### Table of transverse speed of sound, refractive index and longitudinal speed of sound: crystals that contain aluminium

The table below lists the transverse speed of sound, refractive index and longitudinal speed of sound of 15 crystals that contain aluminium, which I calculated with PBEsol in VASP.

| crystal | transverse speed of sound (km/s) | long-wavelength refractive index | longitudinal speed of sound (km/s) |
|---|---|---|---|
| Al2Cu3RhO6 (C2/m) | 3.4 | 2.67 | 6.821 |
| ScAlO3 (cubic perovskite) | 5.7 | 2.56 | 9.756 |
| AlGaAg2S4 (I-4) | 2.2 | 2.59 | 4.824 |
| GaAlN2 (Pmn2_1) | 4.9 | 2.27 | 8.556 |
| Al6AsN5 (P31m) | 5.1 | 2.43 | 9.055 |
| Al5InP6 (P3m1) | 3.8 | 2.95 | 6.980 |
| Al5GaAs3P3 (P3m1) | 3.6 | 3.06 | 6.383 |
| Al4GaP5 (Imm2) | 4.2 | 2.96 | 7.425 |
| Al2AsP (P-4m2) | 3.7 | 2.99 | 6.664 |
| ScAlCu2O4 (P2/m) | 3.5 | 2.45 | 7.073 |
| Al2GaInO6 (Cm) | 3.6 | 1.93 | 7.000 |
| LaScAl2O6 (P4/mmm) | 4.8 | 2.36 | 8.331 |
| Sc2AlGaN4 (P3m1) | 4.0 | 2.49 | 7.858 |
| YAl2InN4 (P2/m) | 4.5 | 2.83 | 7.842 |
| Al4As3P (I-42m) | 3.5 | 3.04 | 6.201 |

Of all entries, ScAlO3 comes out with the highest longitudinal speed of sound (9.756 km/s). The lowest longitudinal speed of sound is that of AlGaAg2S4, at 4.824 km/s. As a rule in this table, a higher longitudinal speed of sound goes together with a higher transverse speed of sound. ScAlCu2O4 and Al2AsP go against this. ScAlCu2O4 has the higher longitudinal speed of sound of the two, 7.073 km/s compared with 6.664 km/s, but its transverse speed of sound, 3.5 km/s, is lower than the 3.7 km/s of Al2AsP. The 4 crystals that contain nitrogen have a mean longitudinal speed of sound of 8.328 km/s, the others one of 7.042 km/s.